Density and mean nearest-neighbour distance for a set of crystals of space group Pnma

The table below lists the density and mean nearest-neighbour distance of 13 crystals of space group Pnma, calculated with PET-MAD-S 1.6 in UPET.

| crystal | density (g/cm³) | mean nearest-neighbour distance (Å) |
|---|---|---|
| BaO2 | 5.65 | 1.82 |
| ScAlO3 | 4.28 | 1.93 |
| LiMgN | 2.44 | 2.10 |
| Ca2SiO4 | 2.98 | 1.83 |
| CuSbSe2 | 5.89 | 2.45 |
| LaScO3 | 5.81 | 2.16 |
| LaTiO3 | 6.35 | 2.10 |
| NaSbO3 | 5.67 | 2.04 |
| BaCaPb4 | 8.24 | 3.24 |
| ZnSO4 | 3.91 | 1.56 |
| MoSiGe | 7.34 | 2.54 |
| ZrGa | 6.90 | 2.68 |
| SrF2 | 4.71 | 2.46 |

BaCaPb4 has the highest density in the table, 8.24 g/cm³, and LiMgN the lowest, 2.44 g/cm³. On the whole, the mean nearest-neighbour distance tends to be larger where the density is higher. BaO2 and LiMgN go against this. The density of BaO2 is higher (5.65 g/cm³ against 2.44 g/cm³), but its mean nearest-neighbour distance is smaller than that of LiMgN (1.82 Å against 2.10 Å).